Calculated surface energy and mean nearest-neighbour distance for films with (10-10) faces

Calculated surface energy and mean nearest-neighbour distance of 8 films with (10-10) faces are collected in the table. All values were obtained with PET-OMAD-S in UPET 0.3.1.

| crystal | crystal structure | film | surface energy (J/m²) | mean nearest-neighbour distance (Å) |
|---|---|---|---|---|
| MnBe2(10-10) | P6_3/mmc | 10.7 Å | 3.34 | 2.1047 |
| VMoC2(10-10) | R-3m | 5.2 Å | 2.93 | 1.9472 |
| Hf2S(10-10) | P6_3/mmc | 8.8 Å | 1.97 | 2.5357 |
| Pd2Si(10-10) | P-62m | 5.6 Å | 1.73 | 2.3958 |
| AuPd(10-10) | R-3m | 4.9 Å | 1.47 | 2.6795 |
| MgSc2N(10-10) | P6_3/mmc | 13.9 Å | 1.35 | 2.3976 |
| LiAuSn(10-10) | P6_3/mmc | 12.3 Å | 1.07 | 2.7721 |
| Pb3Te2Se(10-10) | P-3m1 | 3.9 Å | 0.51 | 2.9125 |

MnBe2(10-10) has the highest surface energy in the table, and Pb3Te2Se(10-10) has the lowest surface energy. Crystals with a higher surface energy tend to have a smaller mean nearest-neighbour distance. The trend does not hold for MnBe2(10-10) and VMoC2(10-10). Although the surface energy of MnBe2(10-10) is higher (3.34 J/m² compared with 2.93 J/m²), its mean nearest-neighbour distance is larger, at 2.1047 Å against 1.9472 Å.